The table lists the maximum atomic spin moment and outward shift of the neighbours of 12 point defects in crystals that contain oxygen, calculated with r2SCAN+D3(BJ)-ATM in the unnamed code.

| crystal | crystal structure | defect | max. spin moment of an atom (μB) | mean outward shift of neighbours (Å) |
|---|---|---|---|---|
| SnSiO4 | C222_1 | Sn vacancy, cell of 23 atoms | 0.686 | 0.247 |
| MgSiO3 | R3c | Mg vacancy, cell of 39 atoms | 0.262 | 0.088 |
| VClO | Pmmn | V vacancy, +1.5% biaxial strain in the (001) plane, cell of 23 atoms | 1.307 | 0.204 |
| CaRu2O6 | P-31m | O vacancy, cell of 26 atoms | 1.654 | -0.065 |
| Zr2HfTiO8 | I-4 | Hf vacancy, cell of 47 atoms | 0.743 | -0.002 |
| Ga4CdO7 | C2/c | Ga vacancy (site 2 of 2), cell of 23 atoms | 0.789 | 0.165 |
| ScAlIn2O6 | P-6m2 | Sc vacancy, cell of 39 atoms | 0.676 | 0.043 |
| Y2Si2O7 | C2/m | Si vacancy, cell of 32 atoms | 0.948 | 0.171 |
| ScGaIn2O6 | R3 | Sc vacancy, cell of 39 atoms | 0.594 | 0.186 |
| GaInCu2O4 | Pmma | Cu vacancy (site 2 of 2), cell of 31 atoms | 0.170 | 0.059 |
| LaYTa2O8 | C2 | Ta vacancy (site 1 of 2), cell of 23 atoms | 0.299 | -0.509 |
| Al2O3 | R3m | Al vacancy (5-fold site), cell of 34 atoms | 0.514 | 0.050 |

The outward shift of the neighbours ranges from -0.509 Å for the Ta vacancy in LaYTa2O8 to 0.247 Å for the Sn vacancy in SnSiO4. Sorting by maximum atomic spin moment gives no clear order in outward shift of the neighbours.